### Table of density and volume per atom, crystals that contain germanium

10 crystals that contain germanium are listed below with their density and volume per atom. All values were calculated with GFN1-xTB in tblite 0.8.0.

```
crystal            density (g/cm³)  volume per atom (Å³)
HfSi4GeN8 (P1)                 5.0                 11.28
Si6GePb2C7 (P3m1)              5.4                 14.33
Si2Ge3C3 (R3m)                 4.4                 14.70
Si6Ge2PbC5 (R3m)               4.5                 15.46
Ge3C (P-6m2)                   5.1                 18.87
Si14GeSn (Amm2)                2.7                 22.62
Ge5Sn3 (R3)                    6.3                 23.89
SiGe6Sn (Pm)                   4.9                 24.86
SiGe2Sn (I-42d)                4.8                 25.19
Ge3Sn (P-6m2)                  5.3                 26.35
```

Ge5Sn3 has the highest density in the table (6.3 g/cm³), and Si14GeSn has the lowest density (2.7 g/cm³). The density and the volume per atom show no consistent connection here. Density equals the mean atomic mass divided by the volume per atom. With mass in u and volume in Å³, multiply by 1.6605 to get g/cm³.